Table of band gaps: crystals of space group C2/m that contain nitrogen

This table holds the band gaps of 11 crystals of space group C2/m that contain nitrogen, calculated with WC in Quantum ESPRESSO 7.5. Structure relaxation was done earlier, with PBEsol. The mean atomic mass needs no calculation beyond the formula itself. I expect the band gaps here to be on the small side, as WC usually gives smaller gaps than measurements do.

| crystal | band gap (eV) | mean atomic mass (u) |
|---|---|---|
| Sc3Al2N5 | 0.577 | 25.89 |
| Sc5Al2N7 | 0.300 | 26.91 |
| Sr2SiCN4 | 1.464 | 33.92 |
| Co2NF | 0.000 | 37.72 |
| Y2Sc3N5 | 0.000 | 38.27 |
| YScN2 | 0.000 | 40.47 |
| ZrTiN2 | 0.000 | 41.78 |
| Sc3In2N5 | 1.569 | 43.45 |
| ZrHf5N6 | 0.000 | 88.98 |
| Bi4BrNO4 | 0.480 | 99.38 |
| Bi4INO4 | 0.308 | 104.08 |

There is no clear tendency linking mean atomic mass and band gap among these entries.